The table below lists the net spin moments per atom of 16 crystals that contain molybdenum, calculated with r2SCAN in VASP 6.6.1. The crystal structures had been relaxed with PBEsol before these calculations. Unlike the other columns, the mean atomic mass is taken from the formula rather than from any calculation.

```json
[
  {"crystal": "HfV2MoO8 (P2)", "net moment per atom (μB)": 0.33, "mean atomic mass (u)": 42},
  {"crystal": "Nb2VMoO8 (Pm)", "net moment per atom (μB)": 0.26, "mean atomic mass (u)": 38},
  {"crystal": "WMoO5 (C2/m)", "net moment per atom (μB)": 0.18, "mean atomic mass (u)": 51},
  {"crystal": "V3MoSe8 (C2/m)", "net moment per atom (μB)": 0.39, "mean atomic mass (u)": 73},
  {"crystal": "Sr2NiMoO6 (Fm-3m)", "net moment per atom (μB)": 0.20, "mean atomic mass (u)": 43},
  {"crystal": "Gd2MoSiO8 (I-4)", "net moment per atom (μB)": 1.17, "mean atomic mass (u)": 47},
  {"crystal": "Hf2TiMoO8 (P-4m2)", "net moment per atom (μB)": 0.16, "mean atomic mass (u)": 52},
  {"crystal": "Ti2CrAl12Mo (P4/mmm)", "net moment per atom (μB)": 0.13, "mean atomic mass (u)": 35},
  {"crystal": "Co4Mo4SiGe3 (P-43m)", "net moment per atom (μB)": 0.33, "mean atomic mass (u)": 72},
  {"crystal": "CrMoSb4 (P2/m)", "net moment per atom (μB)": 0.00, "mean atomic mass (u)": 106},
  {"crystal": "Ti3Mn4Mo (Fmmm)", "net moment per atom (μB)": 0.16, "mean atomic mass (u)": 57},
  {"crystal": "RhWMo2O8 (Cmm2)", "net moment per atom (μB)": 0.15, "mean atomic mass (u)": 51},
  {"crystal": "Co3Mo (P6_3/mmc)", "net moment per atom (μB)": 0.38, "mean atomic mass (u)": 68},
  {"crystal": "Hf2TiMoO8 (P-42m)", "net moment per atom (μB)": 0.17, "mean atomic mass (u)": 52},
  {"crystal": "ZrHfWMoO8 (P2)", "net moment per atom (μB)": 0.17, "mean atomic mass (u)": 56},
  {"crystal": "FeMo (Cmmm)", "net moment per atom (μB)": 0.00, "mean atomic mass (u)": 76}
]
```

Within this table, knowing the mean atomic mass of a crystal tells one little about its net spin moment per atom.